The table lists 15 crystals of space group P3m1 that contain nitrogen with their density and minimum direct gap, calculated with r2SCAN in VASP. The mean atomic mass needs no calculation beyond the formula itself.

```
crystal    density (g/cm³)  mean atomic mass (u)  minimum direct gap (eV)
GaIn3N4                6.7                 58.78                     0.28
ScAlBiN3               7.4                 53.82                     1.70
In3BN4                 6.4                 51.41                     0.40
Sc3In4BN8              5.3                 44.81                     0.66
Sc5In3N8               5.1                 42.58                     1.25
Y3Sc2GaN6              5.6                 42.53                     1.40
Al2InN3                4.8                 35.13                     1.59
YScAlN3                4.9                 33.81                     1.94
Sc2GaN3                4.2                 33.61                     2.75
ZnSiN2                 4.8                 30.37                     1.18
B3AsPN                 4.0                 25.39                     0.44
Sc3BN4                 3.3                 25.21                     2.37
Sc2BN3                 3.3                 23.79                     2.40
GaB2N3                 4.8                 22.23                     2.70
BeSiN2                 3.2                 16.28                     4.54
```

Crystals with a higher mean atomic mass mostly have a higher density as well. The tendency does not hold for B3AsPN and GaB2N3. Although B3AsPN has the higher mean atomic mass, 25.39 u compared with 22.23 u, its density of 4.0 g/cm³ is lower than the 4.8 g/cm³ of GaB2N3. Density is the ratio of mean atomic mass to volume per atom. The atoms of B3AsPN are heavier than those of GaB2N3, but the volume per atom is larger by more: 10.4 Å³ against 7.7 Å³. Hence B3AsPN is the less dense crystal. Averaged over the 5 crystals that contain indium, the density is 5.7 g/cm³. For the remaining crystals the mean is 4.5 g/cm³.